Crystals that contain zinc: volume per atom, Debye temperature and isotopically pure lattice thermal conductivity at 300 K

Using UPET with PET-OMAD-S, we computed the volume per atom, Debye temperature and isotopically pure lattice thermal conductivity at 300 K of 8 crystals that contain zinc. The table gives the values.

\begin{tabular}{lrrrr}
\hline
crystal & structure & volume per atom (Å³) & elastic Debye temperature (K) & lattice thermal conductivity at 300 K, single isotopes (W/(m K)) \\
\hline
ZnCdHgS3 & Imm2 & 22.9 & 223.12 & 2.3 \\
Ba2ZnTeO6 & Fm-3m & 13.7 & 421.04 & 3.1 \\
Mg2Zn2CdSe5 & I-4m2 & 25.0 & 228.55 & 6.3 \\
Zn6Te3Se2S & P3m1 & 24.6 & 246.99 & 7.3 \\
LiZnP & half-Heusler & 15.2 & 502.40 & 9.5 \\
Mg3ZnSi2O8 & R-3m & 9.5 & 763.69 & 12.8 \\
Mg3ZnGe2O8 & R-3m & 10.2 & 670.81 & 16.7 \\
CdZnS2 & P-4m2 & 21.8 & 275.54 & 16.7 \\
\hline
\end{tabular}

In most cases, the crystals with the higher isotopically pure lattice thermal conductivity at 300 K also showed the higher Debye temperature. Zn6Te3Se2S and Ba2ZnTeO6 went against the tendency. The isotopically pure lattice thermal conductivity at 300 K was higher for Zn6Te3Se2S (7.3 W/(m K)) than for Ba2ZnTeO6 (3.1 W/(m K)), while the Debye temperature of Zn6Te3Se2S (246.99 K) was lower than that of Ba2ZnTeO6 (421.04 K). CdZnS2 and LiZnP also went against the trend: CdZnS2 had the higher isotopically pure lattice thermal conductivity at 300 K (16.7 W/(m K) against 9.5 W/(m K)), yet its Debye temperature was lower than that of LiZnP (275.54 K against 502.40 K).